## Calculated effective hole mass, effective electron mass and band gap for crystals of three elements

For 11 crystals of three elements, the effective hole mass, effective electron mass and band gap given below were calculated with PBEsol using VASP.

| crystal | hole mass (mₑ) | electron mass (mₑ) | band gap (eV) |
|---|---|---|---|
| Mg5ZnO6 (P31m) | 1.15 | 0.3 | 2.914 |
| KLiS2 (P6_3/mmc) | 0.98 | 0.7 | 1.605 |
| AlB3N4 (Cm) | 0.94 | 0.5 | 4.361 |
| Al7BN8 (P3m1) | 0.94 | 0.4 | 4.041 |
| Cs3I2Br (Cmmm) | 0.87 | 0.3 | 3.776 |
| ScB4N5 (R3m) | 0.75 | 2.7 | 1.266 |
| ZnBeS2 (P6_3mc) | 0.54 | 0.4 | 2.707 |
| CsAu3S2 (P-3m1) | 0.43 | 0.3 | 1.710 |
| LiScSe2 (I4_1/amd) | 0.35 | 0.4 | 0.745 |
| Al5Sb4As (R3m) | 0.18 | 0.1 | 0.392 |
| AgAuS (Cmcm) | 0.12 | 0.1 | 0.388 |

- A larger effective hole mass tends to go with a larger band gap in this table.
- For KLiS2 and Cs3I2Br, the effective hole mass is 0.98 mₑ and 0.87 mₑ, and the band gap is 1.605 eV and 3.776 eV. Here the crystal with the larger effective hole mass has the smaller band gap, against the tendency.
- The largest effective hole mass belongs to Mg5ZnO6, at 1.15 mₑ. The smallest belongs to AgAuS, at 0.12 mₑ.